This table contains 11 crystals that contain molybdenum. Their density and mean nearest-neighbour distance were computed with r2SCAN+rVV10 in the unnamed plane-wave code. The mean atomic mass listed in the table is obtained from the formula alone.

| crystal | structure | density (g/cm³) | mean nearest-neighbour distance (Å) | mean atomic mass (u) |
|---|---|---|---|---|
| TaWMo | I4mm | 15.7 | 2.74 | 153.58 |
| ZrMo3N4 | P-3m1 | 8.7 | 2.18 | 54.39 |
| Mo2Se3S | P3m1 | 6.4 | 2.49 | 76.81 |
| WMoO6 | Pm | 6.4 | 1.77 | 46.97 |
| ReMoO6 | P42_12 | 6.0 | 1.83 | 47.27 |
| WMoO6 | P4/n | 5.9 | 1.81 | 46.97 |
| CdMoTeO6 | P-42_1m | 5.8 | 1.86 | 47.99 |
| Mo4TeS7 | Cm | 5.3 | 2.43 | 61.32 |
| ReMoS6 | P4/m | 4.8 | 2.20 | 59.32 |
| LiMoBiO6 | Imma | 4.8 | 2.00 | 45.32 |
| MoO3 | P4/ncc | 4.5 | 1.80 | 35.99 |

In most cases, the mean nearest-neighbour distance is larger where the mean atomic mass is higher. One departure is seen for ReMoO6, whose mean atomic mass of 47.27 u is higher than the 45.32 u of LiMoBiO6, while its mean nearest-neighbour distance of 1.83 Å is smaller than the 2.00 Å of LiMoBiO6. The largest mean nearest-neighbour distance in the table is found for TaWMo (2.74 Å), the smallest for WMoO6 (Pm) (1.77 Å).